The table lists maximum zone-centre phonon frequency without LO shift, elastic constant C44, minimum direct gap and elastic constant C11 for 6 crystals of three elements. All values were calculated with optPBE-vdW in VASP.

```
crystal	max. phonon at Γ, no LO shift (cm⁻¹)	C44 (GPa)	minimum direct gap (eV)	C11 (GPa)
BaSiO3 (cubic perovskite)	494	205.8	1.3	254
SnPb3O6 (R3)	550	24.9	1.8	141
ZnBeTe2 (P3m1)	438	23.3	1.7	85
NaAlTe2 (I-42d)	316	13.0	2.1	45
Sc2TeSe2 (R3m)	268	9.6	1.1	86
SiSbTe3 (R-3)	472	7.3	0.5	56
```

BaSiO3 has the highest elastic constant C11 in the table, at 254 GPa. NaAlTe2 has the lowest elastic constant C11, at 45 GPa. Look at elastic constant C44 and elastic constant C11 side by side. A higher elastic constant C44 usually comes with a higher elastic constant C11. Not every crystal fits. ZnBeTe2 has a higher elastic constant C44 than Sc2TeSe2 (23.3 GPa against 9.6 GPa), but a lower elastic constant C11 (85 GPa against 86 GPa).